Computed formation energy, minimum direct gap, volume per atom and density of selected crystals that contain indium

Below are the formation energy, minimum direct gap, volume per atom and density of 11 crystals that contain indium. All values were calculated with PBE in VASP 6.6.1.

| crystal | structure | formation energy (eV/atom) | minimum direct gap (eV) | volume per atom (Å³) | density (g/cm³) |
|---|---|---|---|---|---|
| ScAl6InN8 | R-3m | -1.0309 | 2.19 | 9.4 | 4.794 |
| Sc2Al3InN6 | Amm2 | -1.0282 | 0.91 | 10.4 | 4.905 |
| Sc5In2N7 | I4/mmm | -1.2397 | 0.26 | 12.0 | 5.461 |
| Mg2VInO6 | Cc | -2.2315 | 2.18 | 12.3 | 4.176 |
| InAlN2 | Pmc2_1 | -0.6194 | 1.27 | 13.1 | 5.382 |
| AlIn3N4 | P-43m | -0.2333 | 0.45 | 14.5 | 6.108 |
| Al3In3As2P4 | Cm | -0.3847 | 1.18 | 24.4 | 3.960 |
| GaIn2P3 | Imm2 | -0.2826 | 0.66 | 24.5 | 4.439 |
| Al3InSb2P2 | Cm | -0.2826 | 0.93 | 26.6 | 3.915 |
| Al2In3As5 | Cm | -0.3268 | 0.25 | 27.0 | 4.761 |
| Al2Ga2InSb5 | Cm | -0.1483 | 0.20 | 31.3 | 4.866 |

- Crystals with a larger volume per atom mostly have a higher formation energy as well.
- Al2In3As5 goes against this tendency: its volume per atom is larger than that of AlIn3N4 (27.0 Å³ against 14.5 Å³), yet its formation energy is lower (-0.3268 eV/atom against -0.2333 eV/atom).
- The formation energy ranges from -2.2315 eV/atom for Mg2VInO6 to -0.1483 eV/atom for Al2Ga2InSb5.